### Overview of the calculated gap between filled and empty levels and maximum atomic spin moment of point defects in crystals that contain potassium

Listed below are the gap between filled and empty levels and maximum atomic spin moment of 6 point defects in crystals that contain potassium, as calculated with PW91 using SIESTA 5.4.2. Prior to these calculations, all structures had been relaxed with PBEsol.

| crystal | crystal structure | defect | gap between filled and empty levels (eV) | max. spin moment of an atom (μB) |
|---|---|---|---|---|
| K5NaSb2O8 | P2 | 12.5% N | 0.8 | 0.898 |
| KSrCO3F | P-6m2 | P-doped, cell of 42 atoms | 0.7 | 0.714 |
| K6ZnS4 | P6_3mc | 6.25% As | 0.0 | 0.652 |
| K3Ta2NbB2O12 | Amm2 | O vacancy (site 4 of 7), cell of 39 atoms | 0.0 | 0.616 |
| KCuO | I4/mmm | Cu interstitial, cell of 37 atoms | 0.4 | 0.403 |
| K4ZnAs2 | R-3m | K vacancy (10-fold site), cell of 27 atoms | 0.0 | 0.127 |

In general, a larger maximum atomic spin moment is accompanied by a larger gap between filled and empty levels. One deviation from the trend is found when K6ZnS4 with 6.25% As is compared with the Cu interstitial in KCuO: with a larger maximum atomic spin moment (0.652 μB against 0.403 μB), K6ZnS4 with 6.25% As nevertheless has a gap between filled and empty levels that is smaller (0.0 eV against 0.4 eV).